# Calculated volume per atom and net spin moment per atom of crystals that contain boron

We consider 9 crystals that contain boron. Their volume per atom and net spin moment per atom, given in the table, are results of PBE calculations carried out in VASP.

| crystal | structure | volume per atom (Å³) | net moment per atom (μB) |
|---|---|---|---|
| Nb7Mn6B2C6 | P6/m | 11.5 | 0.0 |
| Ti2NiB2 | Cmcm | 10.6 | 0.0 |
| Cr2PdB | I-4 | 11.1 | 0.0 |
| Ti7Co6B8 | P6/m | 10.1 | 0.0 |
| Lu2FeB4 | Ibam | 14.1 | 0.2 |
| Mn3W3B | Fd-3m | 12.6 | 0.3 |
| CrFeB2 | I4_1md | 8.2 | 0.5 |
| Fe4RuB2P | I4/mcm | 10.0 | 0.9 |
| Fe2Ir3B | P4_332 | 12.7 | 1.1 |

Of the crystals in the table, Lu2FeB4 has the largest volume per atom, at 14.1 Å³, and CrFeB2 the smallest, at 8.2 Å³. For these crystals, knowing the net spin moment per atom tells us little about the volume per atom.